Debye temperature, volume per atom and longitudinal speed of sound across crystals of space group I4/mmm

These are calculated values, not measured ones: Debye temperature, volume per atom and longitudinal speed of sound for 13 crystals of space group I4/mmm, computed with PET-MAD-S 1.6 using UPET.

| crystal | elastic Debye temperature (K) | volume per atom (Å³) | longitudinal speed of sound (km/s) |
|---|---|---|---|
| ZrNb2CN2 | 601.9 | 11.490 | 7.3 |
| Hf2Ta3C5 | 487.2 | 11.612 | 5.7 |
| ZrHf3N4 | 476.3 | 11.760 | 5.7 |
| Zr2HfCN2 | 582.9 | 12.263 | 6.7 |
| Na2MgF4 | 504.8 | 12.401 | 6.2 |
| Zr3CN2 | 658.6 | 12.468 | 7.7 |
| Cd2PbF6 | 277.8 | 14.315 | 4.4 |
| ReGe2 | 269.1 | 14.821 | 4.1 |
| Ta2NbW5 | 288.3 | 16.648 | 4.2 |
| LiHfGe | 343.7 | 17.246 | 4.4 |
| HfAuGe | 232.5 | 18.036 | 3.9 |
| TaNb7 | 153.2 | 18.234 | 3.7 |
| Na2Ga3 | 211.7 | 23.017 | 3.6 |

There is a tendency for the longitudinal speed of sound to be higher where the Debye temperature is higher. Ta2NbW5 has a higher Debye temperature than Cd2PbF6 (288.3 K vs. 277.8 K), yet the longitudinal speed of sound of Ta2NbW5 is lower: 4.2 km/s vs. 4.4 km/s.